Each row gives the calculated distance to the site's neighbours, change in volume per atom and density of states near the Fermi level for one of 6 point defects in crystals that contain zirconium. The calculations used PBEsol, run in SIESTA 5.4.2.

\begin{tabular}{lrrrrr}
\hline
crystal & crystal structure & defect & mean distance to neighbours (Å) & change in volume (\%) & DOS within 0.4 eV of the Fermi level (states/eV per atom) \\
\hline
ZrH & P4\_2/mmc & 12.5\% Hf & 2.01 & -0.636 & 0.54 \\
ZrTiSi2 & Pmn2\_1 & 12.5\% Ta & 2.66 & 0.055 & 0.36 \\
ZrTa2Nb3N6 & Amm2 & 8.33\% O & 2.26 & 0.328 & 0.25 \\
Zr4TiN5 & R-3m & 6.67\% S & 2.48 & 3.174 & 0.36 \\
ZrNbCN & R3m & 25\% S & 2.49 & 6.292 & 0.24 \\
ZrTiVN3 & P-3m1 & 16.7\% S & 2.63 & 8.155 & 0.62 \\
\hline
\end{tabular}

The data give no clear trend of density of states near the Fermi level with distance to the site's neighbours. Of all entries, ZrTiVN3 with 16.7% S has the highest density of states near the Fermi level, at 0.62 states/eV per atom. ZrNbCN with 25% S has the lowest, at 0.24 states/eV per atom.